Listed here are 10 nitrogen vacancies in crystals that contain nitrogen together with their maximum atomic spin moment and gap between filled and empty levels. The values were computed with PBE in CP2K. The structures used were those relaxed previously with PBEsol, a separate method.

| crystal | crystal structure | defect | max. spin moment of an atom (μB) | gap between filled and empty levels (eV) |
|---|---|---|---|---|
| ZnCdC4S4N4 | I-4 | N vacancy, cell of 27 atoms | 0.716 | 0.80 |
| Si2N2O | Cmc2_1 | N vacancy, cell of 29 atoms | 0.422 | 0.77 |
| BN | Cmc2_1 | N vacancy, −3% biaxial strain in the (10-10) plane, cell of 31 atoms | 0.484 | 0.71 |
| SiGeN2O | P2_1 | N vacancy (next to 1 Ge and 2 Si), cell of 29 atoms | 0.359 | 0.59 |
| MgZnSi2N4 | P2_1 | N vacancy (site 4 of 4), cell of 31 atoms | 0.354 | 0.49 |
| Si3N4 | P31c | N vacancy (site 4 of 4), cell of 27 atoms | 0.287 | 0.00 |
| SiGe5N8 | I-4 | N vacancy (next to 2 Ge and 1 Si), cell of 27 atoms | 0.390 | 0.00 |
| Si2GeN4 | P2_1/m | N vacancy (site 1 of 4), cell of 27 atoms | 0.399 | 0.00 |
| Si3Ge3N8 | P-6 | N vacancy (next to 3 Ge), cell of 27 atoms | 0.231 | 0.00 |
| ZnSiN2 | R3m | N vacancy (next to 3 Si and 1 Zn), −1.2% biaxial strain in the (0001) plane, cell of 27 atoms | 0.244 | 0.00 |

The data show that a larger maximum atomic spin moment is usually found alongside a larger gap between filled and empty levels. Against the tendency, the N vacancy in MgZnSi2N4 shows a larger gap between filled and empty levels than the N vacancy in Si2GeN4 (0.49 eV against 0.00 eV) together with a smaller maximum atomic spin moment (0.354 μB against 0.399 μB).